### Crystals of space group P3m1: elastic constant C33 and minimum optical phonon frequency

We calculate the elastic constant C33 and minimum optical phonon frequency of 15 crystals of space group P3m1 with PET-OMat-S, using UPET, and collect the results below.

| crystal | C33 (GPa) | min. optical phonon at Γ (cm⁻¹) |
|---|---|---|
| SnPbSbN | 59.98 | 19.27 |
| Be2CdHgTe4 | 90.10 | 22.37 |
| Si4Ge3Sn5 | 111.63 | 29.22 |
| InAgSn | 86.00 | 37.60 |
| CdCo2O3 | 203.21 | 45.40 |
| Ni5Pt3Si4 | 142.37 | 47.92 |
| HgSnN2 | 193.62 | 48.28 |
| In2NiAgAu | 151.89 | 55.64 |
| Al5Ga5C6N2 | 261.40 | 58.99 |
| CoPdRuSi6 | 199.95 | 70.32 |
| NiPdGe | 85.90 | 80.57 |
| Al3CoNiAg | 195.54 | 107.83 |
| YGaN2 | 171.90 | 114.71 |
| TiNbN | 361.10 | 162.10 |
| HfCrCN | 676.60 | 193.04 |

HfCrCN tops the table in minimum optical phonon frequency with 193.04 cm⁻¹. SnPbSbN sits at the bottom with 19.27 cm⁻¹. A higher elastic constant C33 usually goes with a higher minimum optical phonon frequency in this set. CdCo2O3 and NiPdGe go the other way. CdCo2O3 has the higher elastic constant C33, 203.21 GPa against 85.90 GPa, and still its minimum optical phonon frequency is lower, 45.40 cm⁻¹ against 80.57 cm⁻¹. Averaged over the 4 crystals that contain tin, the minimum optical phonon frequency is 33.59 cm⁻¹. The other crystals average 87.17 cm⁻¹. Calculations like these leave open whether every listed crystal can be made, and some exist only on paper.